For 10 crystals that contain nickel, the densities have been calculated with PBE, using the unnamed code. The results are collected in the table below. The mean atomic mass is given by the composition and is therefore independent of the calculations reported here.

| crystal | structure | mean atomic mass (u) | density (g/cm³) |
|---|---|---|---|
| Al4Ni | I4/m | 33 | 3.77 |
| Al4Co3Ni | Im-3m | 43 | 6.06 |
| NiGe | CsCl type | 66 | 8.27 |
| Al3Ni2 | P4/mbm | 40 | 4.93 |
| Mg5NiS6 | P-31m | 31 | 2.97 |
| NiH3 | Cu3Au type | 15 | 5.42 |
| Ni2C | rutile | 43 | 7.38 |
| Ni3Si | Fmm2 | 51 | 7.70 |
| HfNiO4 | P6/mmm | 50 | 8.47 |
| NiCu5 | P-3m1 | 63 | 8.89 |

The density ranges from 2.97 g/cm³ for Mg5NiS6 to 8.89 g/cm³ for NiCu5. On the whole, density and mean atomic mass move in the same direction across the table, although individual crystals depart from this. NiH3 and Al4Ni form an exception: the higher density belongs to NiH3 (5.42 g/cm³, compared with 3.77 g/cm³), whereas its mean atomic mass (15 u) is lower than that of Al4Ni (33 u). The atoms of Al4Ni are heavier than those of NiH3. They also occupy more space (14.68 Å³ against 4.73 Å³ per atom), and this accounts for the lower density of Al4Ni. Averaged over the 3 crystals that contain aluminium, the density is 4.92 g/cm³. For the remaining crystals the mean is 7.01 g/cm³.